# Computed volume per atom and density for elemental crystals

For 14 elemental crystals, I calculated the volume per atom and density with PBE0 as implemented in VASP 6.6.1. The results are collected in the following table.

```
crystal,structure,volume per atom (Å³),density (g/cm³)
Pt,bcc,15.35,21.1
Au,bcc,17.65,18.5
Hf,bcc,21.78,13.6
Hf,hcp,22.16,13.4
Cu,hcp,12.12,8.7
Sb,hcp,25.37,8.0
Sb,Pm-3m,27.80,7.3
In,hcp,26.50,7.2
Sb,P2_1/m,29.92,6.8
Sr,bcc,57.75,2.5
Si,P6_3/mmc,20.07,2.3
Cs,bcc,122.48,1.8
Mg,hcp,22.55,1.8
Na,hcp,37.81,1.0
```

The volume per atom ranges from 12.12 Å³ for Cu to 122.48 Å³ for Cs. Looking at the densities and volumes per atom together, a higher density is mostly accompanied by a smaller volume per atom.

The tendency does not hold for Sb (hcp) and Si. The density of Sb (hcp) is higher (8.0 g/cm³, against 2.3 g/cm³ for Si). Its volume per atom is larger (25.37 Å³, against 20.07 Å³). I attribute the greater density of Sb (hcp) to the heavier atoms it contains. Its mean atomic mass is 122 u, while that of Si is 28 u, and this difference more than offsets the larger volume per atom of Sb (hcp).